The band gaps of crystals that contain silicon from calculation

For 11 crystals that contain silicon, the band gaps given below were calculated with GLLB-SC in GPAW. Structural relaxation preceded these calculations and used PBEsol. The mean atomic mass is independent of the calculations, being determined by the formula.

| crystal | structure | band gap (eV) | mean atomic mass (u) |
|---|---|---|---|
| SiO2 | P6_3/mmc | 10.1 | 20.0 |
| SiO2 | I4/mmm | 10.1 | 20.0 |
| SiO2 | Cc | 10.0 | 20.0 |
| Si5GeN8 | R-3m | 4.4 | 23.2 |
| TiSi2C3 | P3m1 | 2.1 | 23.3 |
| ZrSi3O8 | Fmm2 | 9.0 | 25.3 |
| Si4GeSnN8 | Pm | 4.7 | 29.7 |
| SiGeSnN4 | Cm | 2.4 | 39.4 |
| Si9Ge7 | Pm | 0.8 | 47.6 |
| SiGe | C2/c | 0.9 | 50.4 |
| ZnCdSiTe4 | I-4 | 2.4 | 102.3 |

- Crystals with a larger band gap tend to have a lower mean atomic mass.
- One departure from this trend concerns ZrSi3O8 and Si5GeN8. Although the band gap of ZrSi3O8 is larger (9.0 eV versus 4.4 eV), its mean atomic mass is higher (25.3 u versus 23.2 u).
- Splitting the table into the 4 crystals that contain oxygen and the rest gives a mean band gap of 9.8 eV for the first group and 2.5 eV for the second.